Calculations with PET-OMAD-S in UPET were carried out for 7 crystals of space group I-4 that contain selenium. The table lists the resulting bulk modulus, lattice parameter a and longitudinal speed of sound.

```
crystal     bulk modulus (GPa)  a (Å)  longitudinal speed of sound (km/s)
GeSnSe4                  13.40   5.74                               2.263
AlInHgSe4                31.01   5.89                               3.041
Ga2CdSe4                 35.41   5.73                               3.410
HgAl2Se4                 35.55   5.73                               3.391
ZnAlGaSe4                40.92   5.51                               3.960
AlGaCu2Se4               68.56   5.57                               4.465
Ca2WSeO8                 84.60   5.14                               5.075
```

The highest bulk modulus in the table belonged to Ca2WSeO8, at 84.60 GPa, and the lowest to GeSnSe4, at 13.40 GPa. Crystals with a higher longitudinal speed of sound generally had a higher bulk modulus as well. The trend did not hold for Ga2CdSe4 compared with HgAl2Se4. Although Ga2CdSe4 had the higher longitudinal speed of sound (3.410 km/s versus 3.391 km/s), its bulk modulus (35.41 GPa) was lower than that of HgAl2Se4 (35.55 GPa).